For 13 crystals that contain germanium, the Young's modulus and minimum optical phonon frequency given below were calculated at the PET-OMat-S level using UPET 0.3.1. The mean atomic mass requires no calculation beyond the formula and is given for reference.

```
crystal      structure  mean atomic mass (u)  Young's modulus (GPa)  min. optical phonon at Γ (cm⁻¹)
Si3Ge              R3m                    39                  138.1                            95.04
ZrTiSi3Ge           C2                    49                  210.8                           133.56
Co3MoSi3Ge          R3                    54                  206.6                           115.64
CrFeCo4Ge2        R-3m                    61                  204.5                           127.74
ZnCu2GeSe4         I-4                    73                   72.5                            60.31
NiRh2Ge3         P-3m1                    80                   17.2                           -59.23
Ta3Si5Ge            C2                    84                  300.6                           102.01
TaVGe4          Pmc2_1                    87                  204.5                            77.70
Ge5Pb             C2/m                    95                   66.6                            13.09
Ti3Ta3SiGe2      P-62m                    96                  226.7                           108.67
NiIrGe2         P2_1/m                    99                  166.7                            74.14
Pt3RuSi3Ge          Pm                   105                  188.1                            46.35
Ge2BiSb3Te8         Cm                   124                   24.5                            13.81
```

- In terms of Young's modulus, Ta3Si5Ge (300.6 GPa) and NiRh2Ge3 (17.2 GPa) mark the two ends of the range.
- A higher minimum optical phonon frequency is, for the most part, accompanied by a higher Young's modulus.
- The tendency does not hold for CrFeCo4Ge2 compared with Ta3Si5Ge. Although the minimum optical phonon frequency of CrFeCo4Ge2 is higher, 127.74 cm⁻¹ as opposed to 102.01 cm⁻¹, its Young's modulus of 204.5 GPa is lower than the 300.6 GPa of Ta3Si5Ge.
- Of the crystals listed, 3 contain tantalum. Their mean Young's modulus is 243.9 GPa, while that of the others is 129.6 GPa.

The phonon frequencies are tabulated with imaginary values shown as negative numbers. Any negative entry therefore signals that the structure, as given, is not stable.